Calculated mean nearest-neighbour distance and Fermi velocity for elemental crystals

Below are mean nearest-neighbour distance and Fermi velocity for 14 elemental crystals. Every value comes from PW91 calculations done in SIESTA.

| crystal | structure | mean nearest-neighbour distance (Å) | mean Fermi velocity (×10⁵ m/s) |
|---|---|---|---|
| Na | C2/m | 3.6812 | 10.382 |
| In | bcc | 3.3226 | 13.817 |
| Bi | Pm-3m | 3.2850 | 16.720 |
| Sn | Pm-3m | 3.1050 | 13.070 |
| Ta | fcc | 2.9874 | 5.581 |
| Ti | fcc | 2.9076 | 3.411 |
| Ta | bcc | 2.8705 | 5.934 |
| Nb | bcc | 2.8672 | 5.502 |
| Mo | fcc | 2.8348 | 5.302 |
| Pt | fcc | 2.8085 | 4.097 |
| Ir | P6_3/mmc | 2.7448 | 5.400 |
| Pd | bcc | 2.7161 | 4.455 |
| Co | P6_3/mmc | 2.4825 | 3.317 |
| Mn | bcc | 2.4227 | 2.574 |

On the whole, mean nearest-neighbour distance and Fermi velocity rise together. Where the mean nearest-neighbour distance is larger, the Fermi velocity is mostly higher too. Compared with Ir, Ti has a larger mean nearest-neighbour distance, 2.9076 Å against 2.7448 Å, and nevertheless a lower Fermi velocity, 3.411 ×10⁵ m/s against 5.400 ×10⁵ m/s. A further pair goes against the trend as well. Compared with Bi, Na has the larger mean nearest-neighbour distance, 3.6812 Å against 3.2850 Å, but its Fermi velocity, at 10.382 ×10⁵ m/s, is lower than the 16.720 ×10⁵ m/s of Bi.